**Point defects in crystals that contain gold: outward shift of the neighbours and density of states near the Fermi level**

For 13 point defects in crystals that contain gold, we compute the outward shift of the neighbours and density of states near the Fermi level with PBEsol, using VASP, and collect the results in the table below.

| crystal | crystal structure | defect | mean outward shift of neighbours (Å) | DOS within 0.4 eV of the Fermi level (states/eV per atom) |
|---|---|---|---|---|
| Ti3Au | Pm-3n | Ti vacancy, cell of 31 atoms | -0.02 | 1.16 |
| Cu3Au | Cu3Au type | Au-on-Cu antisite, cell of 32 atoms | 0.05 | 0.29 |
| NaAu2 | cubic Laves | Na vacancy, cell of 23 atoms | -0.03 | 0.25 |
| ZnAu | CsCl type | Au vacancy, cell of 31 atoms | -0.09 | 0.24 |
| Au2Bi | cubic Laves | Bi vacancy, cell of 23 atoms | -0.05 | 0.32 |
| AuBiTe4 | P2/m | Au vacancy, cell of 23 atoms | -0.32 | 0.37 |
| Li2AlAuAs2 | R3m | Au-on-Al antisite, cell of 24 atoms | 0.07 | 0.18 |
| AlGaAu | I-4m2 | Al-on-Ga antisite, +4.5% biaxial strain in the (001) plane, cell of 24 atoms | -0.01 | 0.30 |
| Li2CdAu | Heusler | Au-on-Li antisite, cell of 32 atoms | 0.09 | 0.28 |
| Au5Sb | R32 | Au vacancy (next to 10 Au and 2 Sb), cell of 23 atoms | -0.05 | 0.32 |
| In3Au2Sn | R3m | Sn-on-In antisite (site 2 of 3), cell of 24 atoms | 0.00 | 0.36 |
| Ag6AuPd | P4/mmm | Au-on-Pd antisite, cell of 32 atoms | 0.02 | 0.25 |
| Al2InAuP4 | Pmm2 | P-on-Au antisite, cell of 32 atoms | -0.15 | 0.25 |

The outward shift of the neighbours ranges from -0.32 Å for the Au vacancy in AuBiTe4 up to 0.09 Å for the Au-on-Li antisite in Li2CdAu. In this table, the outward shift of the neighbours and the density of states near the Fermi level show no clear relation.